## Results for crystals that contain tungsten: formation energy and mean nearest-neighbour distance

For 8 crystals that contain tungsten, formation energy and mean nearest-neighbour distance were calculated with PET-MAD-S 1.6+D3(BJ) using UPET 0.3.1. The results are given below.

| crystal | formation energy (eV/atom) | mean nearest-neighbour distance (Å) |
|---|---|---|
| W2TeSe3 (P-3m1) | −0.469 | 2.565 |
| W2TeSe2S (P3m1) | −0.549 | 2.523 |
| W2Se3S (C2/m) | −0.723 | 2.465 |
| WSeS (R3m) | −0.817 | 2.449 |
| WSeS (C2/m) | −0.821 | 2.442 |
| W4SeS7 (R3m) | −0.966 | 2.416 |
| W2MoS6 (Cm) | −1.034 | 2.404 |
| Li2TiWF12 (R-3m) | −3.201 | 1.820 |

Ranking the entries by formation energy gives the same sequence as ranking them by mean nearest-neighbour distance. Of all entries, W2TeSe3 shows the highest formation energy (−0.469 eV/atom) and Li2TiWF12 the lowest (−3.201 eV/atom).